Table of electron affinity, minimum direct gap and ionisation energy for films with (001) faces that contain oxygen

Listed below are 10 films with (001) faces that contain oxygen with their electron affinity, minimum direct gap and ionisation energy. All values were calculated with PBEsol in GPAW 26.7.0. Structural relaxation had been carried out beforehand with PBE.

| crystal | crystal structure | film | electron affinity (eV) | minimum direct gap (eV) | ionisation energy (eV) |
|---|---|---|---|---|---|
| Ba2SnO4(001) | I4/mmm | 20.2 Å | 1.45 | 2.37 | 3.8 |
| Hf2Ge3O10(001) | – | 7 Å, Hf at the surface | 2.56 | 1.34 | 3.9 |
| SrCuO2(001) | Cmcm | 8.0 Å | 3.45 | 0.53 | 4.0 |
| HfTiO4(001) | P2/c | 7.7 Å | 3.97 | 2.16 | 6.1 |
| ZnWO4(001) | P2/c | 5.0 Å | 4.32 | 3.59 | 7.9 |
| SiO2(001) | P4_12_12 | 12.4 Å | 4.41 | 3.75 | 8.1 |
| TiO2(001) | I4_1/amd | 4.9 Å | 4.43 | 2.12 | 6.2 |
| SiGeO4(001) | P2_1/c | 9.4 Å | 4.58 | 2.56 | 7.1 |
| Zr3Ti3Se4O8(001) | – | 8 Å, Se at the surface | 5.21 | 0.99 | 6.2 |
| GeO2(001) | P4_12_12 | 5.5 Å | 6.04 | 2.13 | 8.2 |

- A tendency can be seen for the ionisation energy to be higher where the electron affinity is larger.
- An exception is seen with Zr3Ti3Se4O8(001) and SiO2(001): Zr3Ti3Se4O8(001) has the larger electron affinity (5.21 eV against 4.41 eV), yet its ionisation energy (6.2 eV) is lower than that of SiO2(001) (8.1 eV).
- A further exception is found for TiO2(001) and ZnWO4(001): TiO2(001) has the larger electron affinity (4.43 eV against 4.32 eV), yet its ionisation energy is lower than that of ZnWO4(001) (6.2 eV against 7.9 eV).
- The ionisation energy is highest for GeO2(001) (8.2 eV) and lowest for Ba2SnO4(001) (3.8 eV).